### Crystals of space group F-43m: calculated elastic constant C11, density and entropy at 298 K

Below are elastic constant C11, density and entropy at 298 K for 6 crystals of space group F-43m. All numbers come from PBEsol calculations run in Quantum ESPRESSO.

```
crystal  C11 (GPa)  density (g/cm³)  entropy at 298 K (J/(K·mol of atoms))
Be5Pd          353              4.8                                  13.59
Li2PdSb         92              6.4                                  30.68
Li2AuGe         90              8.1                                  31.26
Li2InAu         74              8.1                                  34.35
Na2LiPb         24              4.3                                  42.25
Na2CdPb         37              6.2                                  46.48
```

At 353 GPa, the elastic constant C11 of Be5Pd is the highest in the set, while Na2LiPb sits at the bottom with 24 GPa. In general, the entropy at 298 K falls as the elastic constant C11 rises, with a few departures. Na2CdPb and Na2LiPb go against this: Na2CdPb has the higher elastic constant C11 (37 GPa against 24 GPa), yet its entropy at 298 K is higher, 46.48 J/(K·mol of atoms) against 42.25 J/(K·mol of atoms).